### Crystals of two elements, computed Young's modulus, elastic constant C12 and elastic constant C11

This table covers 18 crystals of two elements. The columns give Young's modulus, elastic constant C12 and elastic constant C11, calculated with LDA in VASP.

```
crystal             Young's modulus (GPa)  C12 (GPa)  C11 (GPa)
SiO2 (P4_12_12)                        48       6.04         40
LaH2 (fluorite)                        84      57.93         94
BaS (rock salt)                        70      18.23        117
TaC (zinc blende)                     227     195.55        349
AlRh (CsCl type)                      269     172.24        331
NiO (zinc blende)                      49     185.25        196
Fe3Ag (Cu3Au type)                    206     125.91        203
ZrC (zinc blende)                      99     146.28        187
Ag3Au (Cu3Au type)                    107     138.25        181
LaSn3 (Cu3Au type)                     89      52.44        101
YNi2 (cubic Laves)                    149     117.55        202
BP (R-3m)                             372      70.96        417
PbSe (rock salt)                       81      14.18        152
SrTe (rock salt)                       59      10.56         96
ZrGe (rock salt)                      142      36.74        307
RhW (WC type)                         327     304.67        466
MgO (P4_2/mnm)                        100     107.10        131
WO2 (rutile)                          412     371.13        474
```

Crystals with a higher elastic constant C12 mostly have a higher elastic constant C11 as well. NiO does not follow this. Its elastic constant C12 is higher than that of BP, 185.25 GPa against 70.96 GPa. Yet its elastic constant C11 is lower: 196 GPa against 417 GPa.

Ag3Au and ZrGe likewise do not follow the tendency. For Ag3Au, the elastic constant C12 is 138.25 GPa. For ZrGe, it is 36.74 GPa. The elastic constant C11 is 181 GPa for Ag3Au and 307 GPa for ZrGe. So Ag3Au has the higher elastic constant C12, but its elastic constant C11 is lower. WO2 has the highest elastic constant C12 in the table, 371.13 GPa. The lowest elastic constant C12 belongs to SiO2, with 6.04 GPa.